## Computed values of density and volume per atom across crystals that contain germanium

The table below lists the density and volume per atom of 13 crystals that contain germanium, calculated with PBEsol in GPAW. Mean atomic masses are included for reference. They follow from the formula and are not outputs of the calculations.

| crystal | structure | density (g/cm³) | volume per atom (Å³) | mean atomic mass (u) |
|---|---|---|---|---|
| Si3GeC4 | P-43m | 3.94 | 10.79 | 26 |
| Ge2SiN4 | I-42d | 5.03 | 10.83 | 33 |
| Ir2SiGe | P2_1/m | 13.64 | 14.77 | 121 |
| FeGe | P6_3/mmc | 6.28 | 16.98 | 64 |
| SrNi2Ge2 | I4/mmm | 6.70 | 17.37 | 70 |
| ScNbGe2 | Amm2 | 6.76 | 17.38 | 71 |
| Si3Ge | Pmma | 3.14 | 20.76 | 39 |
| LaAlGe | P-6m2 | 5.76 | 22.93 | 80 |
| Ag2GePbS4 | Fmm2 | 5.57 | 23.24 | 78 |
| Ge3Sb2Te3Se3 | C2/m | 6.22 | 26.26 | 98 |
| GePb3Se4 | P4/mmm | 7.85 | 26.70 | 126 |
| Sr4Ca4Ge3Sn | Pm | 3.80 | 30.83 | 71 |
| GeSn3Pb3 | Cm | 7.06 | 35.29 | 150 |

Crystals with a higher mean atomic mass tend to have a larger volume per atom as well, although the relation is not strict. One departure from the trend concerns Ir2SiGe and Sr4Ca4Ge3Sn. With a mean atomic mass of 121 u, Ir2SiGe lies above Sr4Ca4Ge3Sn at 71 u, but its volume per atom, 14.77 Å³, is smaller than that of Sr4Ca4Ge3Sn, 30.83 Å³.